### Table of density and lattice parameter a for crystals of space group Imm2 that contain sulfur

The table below gives the density and lattice parameter a of 16 crystals of space group Imm2 that contain sulfur, calculated with rev-vdW-DF2 in CP2K. The mean atomic mass requires no calculation, being determined by the formula.

| crystal | mean atomic mass (u) | density (g/cm³) | a (Å) |
|---|---|---|---|
| Hg3TeSeS | 140.07 | 7.458 | 4.470 |
| Cd3TeSeS | 95.98 | 5.271 | 4.422 |
| Zn3TeSeS | 72.46 | 4.997 | 4.098 |
| Zr3SnS8 | 54.07 | 4.034 | 3.594 |
| Nb3SnS8 | 54.49 | 4.444 | 3.419 |
| ZrW3Se2S6 | 82.75 | 6.965 | 3.291 |
| W2TeS3 | 98.58 | 8.033 | 3.268 |
| Mo3SnS8 | 55.25 | 4.774 | 3.257 |
| W3SnS8 | 77.23 | 6.623 | 3.256 |
| TaW3Se2S6 | 90.23 | 7.847 | 3.250 |
| TaNbMo2S8 | 60.19 | 5.392 | 3.246 |
| WSeS | 98.29 | 8.374 | 3.243 |
| TiW3Se2S6 | 79.14 | 6.921 | 3.239 |
| VW3Se2S6 | 79.40 | 7.108 | 3.213 |
| W3MoSe2S6 | 83.15 | 7.315 | 3.212 |
| ReMo3S8 | 60.88 | 5.617 | 3.172 |

The densities and mean atomic masses broadly rise together: crystals with a higher density mostly show a higher mean atomic mass. The tendency does not hold for TiW3Se2S6 and Cd3TeSeS. Here the crystal with the higher density, TiW3Se2S6 (6.921 g/cm³ against 5.271 g/cm³), has the lower mean atomic mass (79.14 u against 95.98 u). Density equals the mean atomic mass divided by the volume per atom. For Cd3TeSeS the volume per atom is 30.235 Å³ and for TiW3Se2S6 it is 18.987 Å³, and this outweighs the heavier atoms of Cd3TeSeS, making it the less dense crystal. TaNbMo2S8 and Zn3TeSeS likewise break the trend. The density of TaNbMo2S8 is higher, at 5.392 g/cm³ compared with 4.997 g/cm³, whereas its mean atomic mass is lower: 60.19 u against 72.46 u for Zn3TeSeS. Zn3TeSeS is less dense than TaNbMo2S8 even though its atoms weigh more on average. Each atom occupies more space (24.081 Å³ compared with 18.536 Å³), and as density is the mean atomic mass over the volume per atom, this is what decides it. A nearly identical density need not mean a similar mean atomic mass, as Hg3TeSeS (7.458 g/cm³, 140.07 u) and W3MoSe2S6 (7.315 g/cm³, 83.15 u) show. Taking the 8 crystals that contain tungsten separately gives a mean density of 7.398 g/cm³, while the remaining crystals average 5.248 g/cm³.